Calculations with SevenNet-l3i5 in SevenNet gave the Young's modulus, elastic constant C11 and elastic constant C13 of 10 crystals of space group R-3c. These values are collected in the table.

| crystal | Young's modulus (GPa) | C11 (GPa) | C13 (GPa) |
|---|---|---|---|
| Ga2O3 | 218 | 347 | 116.3 |
| ScInSe3 | 49 | 89 | 32.4 |
| Sr3LiNbO6 | 117 | 162 | 43.4 |
| AlInO3 | 163 | 290 | 69.6 |
| LiBiO3 | 137 | 175 | 64.1 |
| CuAu2Sn3 | 46 | 91 | 61.4 |
| LiOsO3 | 188 | 292 | 119.0 |
| CdCS3 | 23 | 72 | 36.8 |
| CuBiO3 | 93 | 191 | 68.9 |
| Ca4ZrO6 | 101 | 118 | 44.3 |

Crystals with a higher elastic constant C11 mostly have a higher Young's modulus as well. CuBiO3 is an exception. Its elastic constant C11 is higher than that of Sr3LiNbO6, 191 GPa against 162 GPa. Yet its Young's modulus is lower, 93 GPa against 117 GPa. 7 crystals in the table contain oxygen. Their mean Young's modulus is 145 GPa. The others average 39 GPa. Ga2O3 has the highest Young's modulus in the table, at 218 GPa. CdCS3 has the lowest, at 23 GPa.